A comparison of shear modulus, Debye temperature and volume per atom among crystals of space group P4/mmm

The table below lists the shear modulus, Debye temperature and volume per atom of 12 crystals of space group P4/mmm, calculated with PBEsol in VASP.

| crystal | shear modulus (GPa) | elastic Debye temperature (K) | volume per atom (Å³) |
|---|---|---|---|
| Ti4CN3 | 207.47 | 966 | 9.4 |
| Co2IrMo | 168.25 | 503 | 12.3 |
| Al2CoOs | 120.89 | 495 | 12.5 |
| Co2AgMo | 79.35 | 394 | 12.7 |
| RbHf2GaO6 | 82.25 | 466 | 14.3 |
| TaCu | 62.26 | 290 | 14.6 |
| TaAl2Rh | 76.40 | 386 | 15.0 |
| NbV | 25.62 | 247 | 15.3 |
| VAg3 | 42.11 | 276 | 15.9 |
| RbZn4As3 | 19.79 | 226 | 21.8 |
| Sc2SbAs | 45.10 | 342 | 22.3 |
| Pb4Te3Se | 27.42 | 189 | 32.3 |

There is a general trend for the shear modulus and the Debye temperature to rise together, although it does not hold for every crystal. Compare TaCu and Sc2SbAs. The shear modulus of TaCu (62.26 GPa) is higher than that of Sc2SbAs (45.10 GPa), but the Debye temperature of TaCu (290 K) is lower than that of Sc2SbAs (342 K). Pb4Te3Se and Ti4CN3 mark the lower and upper limits of the Debye temperature, with 189 K and 966 K respectively.